The table below lists defect formation energy and density of states near the Fermi level for 10 point defects in crystals that contain tungsten, calculated with PBEsol in Quantum ESPRESSO 7.5.

```
crystal     crystal structure                                                     defect  defect formation energy (eV)  DOS within 0.4 eV of the Fermi level (states/eV per atom)
WMo5                   P4/mmm                           C interstitial, cell of 25 atoms                         1.772                                                       0.65
W3Mo5                    C2/m  Mo-on-W antisite (next to 4 Mo and 4 W), cell of 32 atoms                        -0.024                                                       0.59
W2B                    I4/mcm                           H interstitial, cell of 25 atoms                         0.624                                                       0.52
W                         bcc                                W vacancy, cell of 31 atoms                         3.574                                                       0.47
WMo3N4                  P-3m1                         Mo-on-W antisite, cell of 32 atoms                        -0.578                                                       0.42
WB                       Cmcm                                W vacancy, cell of 27 atoms                         1.434                                                       0.36
W2Mo2Si7Ge                 Pm          Ge-on-Mo antisite (site 2 of 2), cell of 24 atoms                         5.541                                                       0.30
Re3WB8                   Imm2                 Re vacancy (site 2 of 2), cell of 23 atoms                         5.844                                                       0.28
ZrHf2W3N6                 P-6                 Hf vacancy (site 2 of 2), cell of 35 atoms                         4.655                                                       0.25
CsW3O9                 P6/mmm                  O vacancy (4-fold site), cell of 25 atoms                         5.315                                                       0.17
```

The highest defect formation energy in the table is that of the Re vacancy in Re3WB8, at 5.844 eV, and the lowest is that of the Mo-on-W antisite in WMo3N4, at -0.578 eV. As a tendency, the crystals whose defect formation energy is higher show a lower density of states near the Fermi level. Compared with the Mo-on-W antisite in WMo3N4, the C interstitial in WMo5 has a higher defect formation energy, 1.772 eV against -0.578 eV. Its density of states near the Fermi level, however, is higher: 0.65 states/eV per atom against 0.42 states/eV per atom.